Table of maximum zone-centre phonon frequency without LO shift, birefringence, density and volume per atom for crystals that contain arsenic

This table holds 6 crystals that contain arsenic. Its columns give the maximum zone-centre phonon frequency without LO shift, birefringence, density and volume per atom. All values came from r2SCAN+D3(BJ) calculations in the unnamed code.

| crystal | structure | max. phonon at Γ, no LO shift (cm⁻¹) | birefringence, extraordinary less ordinary index | density (g/cm³) | volume per atom (Å³) |
|---|---|---|---|---|---|
| BaBiAsO6 | P312 | 663.0 | −0.27 | 6.2 | 15.339 |
| SrBiAsO6 | P312 | 668.5 | −0.31 | 6.1 | 14.063 |
| CaBiAsO6 | P312 | 669.9 | −0.31 | 6.0 | 12.934 |
| BAs | zinc blende | 705.1 | 0.00 | 5.3 | 13.518 |
| AlAs | zinc blende | 362.9 | 0.00 | 3.7 | 22.597 |
| Mg3As2 | Pn-3m | 373.9 | 0.00 | 3.2 | 22.968 |

Volume per atom and maximum zone-centre phonon frequency without LO shift tended to move in opposite directions. A larger volume per atom usually came with a lower maximum zone-centre phonon frequency without LO shift. The tendency failed for BAs and CaBiAsO6. BAs had a larger volume per atom (13.518 Å³ against 12.934 Å³). But its maximum zone-centre phonon frequency without LO shift of 705.1 cm⁻¹ was higher than the 669.9 cm⁻¹ of CaBiAsO6. Among the crystals that contain oxygen, 3 in all, the maximum zone-centre phonon frequency without LO shift averaged 667.1 cm⁻¹. The remaining crystals averaged 480.6 cm⁻¹. These were calculated crystals. The calculations did not show that all can be made, and some exist only on paper.